This table gathers calculated density of states near the Fermi level, distance to the site's neighbours and substitution energy for 11 point defects in crystals that contain titanium. The calculations were done in the unnamed plane-wave code with PBE.

\begin{tabular}{lrrrrr}
\hline
crystal & crystal structure & defect & DOS within 0.4 eV of the Fermi level (states/eV per atom) & mean distance to neighbours (Å) & substitution energy (eV) \\
\hline
HfTi3 & P4/mmm & Mo-doped, cell of 32 atoms & 1.7 & 2.982 & 0.190 \\
Ti3Ir & Pm-3n & Fe-doped, cell of 32 atoms & 1.4 & 2.771 & 2.162 \\
Ti2CdPb & Pmmm & Mg-doped, cell of 32 atoms & 0.9 & 3.017 & 0.116 \\
Ti3TaSi4 & Pmmm & W-doped, cell of 32 atoms & 0.6 & 2.769 & 0.645 \\
TiWSi2 & P-6m2 & Hf-doped, cell of 36 atoms & 0.5 & 2.688 & -0.474 \\
TiNbGe4 & Amm2 & Sc-doped, cell of 30 atoms & 0.5 & 2.839 & -0.650 \\
TiTaAl4 & Amm2 & W-doped, cell of 36 atoms & 0.5 & 2.833 & 0.800 \\
Ti3Al2Mo3C4 & P3m1 & W-doped, cell of 48 atoms & 0.4 & 2.109 & 0.208 \\
Ti6CN5 & Cmmm & Mo-doped, cell of 24 atoms & 0.4 & 2.177 & 2.941 \\
Ti5C2N3 & C2/m & O-doped, cell of 30 atoms & 0.4 & 2.211 & -3.408 \\
HfTiSi4 & C2/m & Nb-doped, cell of 36 atoms & 0.3 & 2.729 & 0.415 \\
\hline
\end{tabular}

Of the crystals in the table, Mo-doped Ti6CN5 has the highest substitution energy, at 2.941 eV, and O-doped Ti5C2N3 has the lowest substitution energy, at −3.408 eV. For these crystals, the substitution energy and the distance to the site's neighbours seem to vary independently of each other.

All defects are neutral, and their energies refer to atoms exchanged with the pure elements.